We calculate the volume per atom and density of 7 crystals with the zinc-blende structure with vdW-DF-cx in VASP, and the table below gives the results. The column of mean atomic masses needs no calculation, since the formula fixes it.

```
crystal  mean atomic mass (u)  volume per atom (Å³)  density (g/cm³)
HgTe                      164                  35.1              7.8
SmS                        91                  32.4              4.7
HgSe                      140                  29.4              7.9
HgS                       116                  25.9              7.5
BeTe                       68                  22.5              5.0
GaF                        44                  21.8              3.4
BAs                        43                  13.8              5.2
```

BAs gives the smallest volume per atom we find in this table, 13.8 Å³, while HgTe gives the largest volume per atom, 35.1 Å³. We see volume per atom and mean atomic mass move together in most rows: a crystal with a larger volume per atom usually has a higher mean atomic mass. SmS and HgSe go against this tendency: SmS has the larger volume per atom (32.4 Å³ against 29.4 Å³), yet its mean atomic mass is lower, 91 u against 140 u. For the remaining crystals the mean volume per atom is 22.6 Å³, while for the 3 that contain mercury it is 30.1 Å³.